Computed mean nearest-neighbour distance and formation energy for crystals of space group P-4m2 that contain oxygen

Below are calculated values for 8 crystals of space group P-4m2 that contain oxygen. The table gives the mean nearest-neighbour distance and formation energy, computed with MACE-MPA-0 in MACE.

```
crystal    mean nearest-neighbour distance (Å)  formation energy (eV/atom)
ZrSO                                     2.231                       −2.10
MgHgO2                                   2.072                       −1.52
ZrTa2GeO8                                2.069                       −2.67
Zr2HfSiO8                                1.985                       −3.08
ZrTi2SnO8                                1.980                       −2.77
ZrSiO4                                   1.886                       −2.69
SiSn3O8                                  1.801                       −1.73
Si3SnO8                                  1.640                       −2.53
```

Here the mean nearest-neighbour distance and the formation energy seem unrelated. Neither tracks the other in a clear way. The highest formation energy belongs to MgHgO2, at −1.52 eV/atom. The lowest belongs to Zr2HfSiO8, at −3.08 eV/atom.